Point defects in crystals that contain germanium: maximum shift of a host atom and defect formation energy

Using MACE 0.3.16 with MACE-MPA-0, we calculated the maximum shift of a host atom and defect formation energy of 7 point defects in crystals that contain germanium. The results are tabulated here.

| crystal | crystal structure | defect | max. shift of a host atom (Å) | defect formation energy (eV) |
|---|---|---|---|---|
| GeSn4Te5 | R-3m | Sn-on-Te antisite (site 1 of 3), cell of 30 atoms | 0.10 | 1.1 |
| SiGe4 | R-3m | Si interstitial, cell of 31 atoms | 0.11 | 2.9 |
| SiGe5 | P6_3mc | Ge vacancy (site 2 of 5), cell of 35 atoms | 0.33 | 2.1 |
| Ge5C | P-62m | C-on-Ge antisite (next to 1 C), cell of 36 atoms | 0.38 | 2.6 |
| Si3Ge2SnN8 | Pm | Ge vacancy (site 2 of 2), cell of 27 atoms | 0.53 | 8.0 |
| Si13Ge | R3m | Si vacancy (site 3 of 13), cell of 41 atoms | 0.53 | 2.7 |
| HfGeSn2O8 | Cmm2 | O vacancy (site 1 of 4), cell of 23 atoms | 0.77 | 4.0 |

The data show a tendency for defect formation energy to be higher where maximum shift of a host atom is larger. This does not hold for the C-on-Ge antisite in Ge5C and the Si interstitial in SiGe4: the C-on-Ge antisite in Ge5C has the larger maximum shift of a host atom (0.38 Å against 0.11 Å), but its defect formation energy is lower (2.6 eV against 2.9 eV). With 8.0 eV, the defect formation energy of the Ge vacancy in Si3Ge2SnN8 is the highest in the set. At the other end, the Sn-on-Te antisite in GeSn4Te5 has 1.1 eV.